### Calculated volume per atom, density and band gap of crystals that contain oxygen

The following table contains the calculated volume per atom, density and band gap for 11 crystals that contain oxygen. All values were obtained with PBE in CP2K 2026.2.

\begin{tabular}{lrrr}
\hline
crystal & volume per atom (Å³) & density (g/cm³) & band gap (eV) \\
\hline
RuO2 (rutile) & 10.713 & 6.875 & 0.000 \\
CaHfCuO4 (I4mm) & 11.823 & 6.944 & 0.000 \\
NaTa2AgO6 (R3) & 12.213 & 8.005 & 2.081 \\
LaSc2FeO6 (R3) & 12.651 & 4.997 & 1.357 \\
AlIn2Cu3O6 (C2/m) & 12.979 & 5.792 & 0.443 \\
RbLiTa2O6 (R3m) & 12.986 & 7.037 & 2.780 \\
TaVO5 (Pmn2\_1) & 13.204 & 5.603 & 1.609 \\
ZrSnO3 (cubic perovskite) & 14.664 & 5.842 & 1.744 \\
PbZrO3 (P4mm) & 15.107 & 7.615 & 2.193 \\
GaPb3PO7 (P6\_3mc) & 17.105 & 6.750 & 2.487 \\
Y2SeO2 (I4/mmm) & 17.935 & 5.348 & 2.112 \\
\hline
\end{tabular}

When the crystals were compared pairwise, the one with the larger volume per atom usually also had the larger band gap. For Y2SeO2 and RbLiTa2O6, the relation was reversed: Y2SeO2 had the larger volume per atom (17.935 Å³, compared with 12.986 Å³), yet its band gap (2.112 eV) was smaller than that of RbLiTa2O6 (2.780 eV).